### Effective hole mass and band gap computed for crystals that contain sulfur

For 11 crystals that contain sulfur, effective hole mass and band gap were calculated with LDA using SIESTA 5.4.2 and are tabulated below. Structures were relaxed beforehand with r2SCAN. The mean atomic mass is not calculated but follows from the formula.

| crystal | mean atomic mass (u) | hole mass (mₑ) | band gap (eV) |
|---|---|---|---|
| Cu2S (P4_32_12) | 53.1 | 1.062 | 0.7 |
| Na3SbS4 (I-43m) | 39.9 | 0.926 | 1.8 |
| Li3SbS4 (I-43m) | 33.9 | 0.712 | 1.7 |
| Mg3Zn5S8 (Pm) | 41.0 | 0.473 | 2.4 |
| ZrS2 (Pca2_1) | 51.8 | 0.406 | 0.8 |
| ZnS (P6_3mc) | 48.7 | 0.392 | 2.2 |
| Zn6Se5S (Cm) | 68.3 | 0.296 | 1.4 |
| Zn2HgS3 (P3m1) | 71.3 | 0.296 | 0.4 |
| Cd6SeS5 (Cm) | 76.1 | 0.275 | 0.8 |
| Cd2SeS (P3m1) | 84.0 | 0.207 | 0.5 |
| Cd4TeSeS2 (P1) | 90.0 | 0.170 | 0.4 |

A larger effective hole mass tends to go with a lower mean atomic mass, with some exceptions. Compared with Mg3Zn5S8, Cu2S has the larger effective hole mass (1.062 mₑ against 0.473 mₑ), yet its mean atomic mass of 53.1 u is higher than the 41.0 u of Mg3Zn5S8.